This table covers 6 crystals that contain tin. The band gap, effective hole mass and density shown for each were computed with PBE, and the runs were done in the unnamed plane-wave code. Keep in mind that PBE typically overestimates volumes by a small amount, so the densities are slightly too low.

| crystal | structure | band gap (eV) | hole mass (mₑ) | density (g/cm³) |
|---|---|---|---|---|
| CsKSn4Cl10 | I422 | 3.0 | 2.0 | 3.3 |
| GeSnPb2Cl8 | Pm | 2.9 | 2.4 | 4.1 |
| MgSn5O6 | P3m1 | 0.9 | 2.4 | 4.8 |
| SiSn3O8 | Pmmm | 0.8 | 1.9 | 6.2 |
| BaSnS3 | P6_3/mmc | 0.5 | 0.6 | 4.4 |
| Si7Ge2Sn | Cm | 0.3 | 0.2 | 3.4 |

On the whole, a larger band gap goes with a larger effective hole mass, but not in every case. Compare CsKSn4Cl10 and MgSn5O6. The band gap is larger for CsKSn4Cl10 (3.0 eV against 0.9 eV), but the effective hole mass of CsKSn4Cl10 is smaller (2.0 mₑ against 2.4 mₑ), contrary to the trend. Of all the crystals listed, CsKSn4Cl10 has the largest band gap (3.0 eV) and Si7Ge2Sn the smallest (0.3 eV).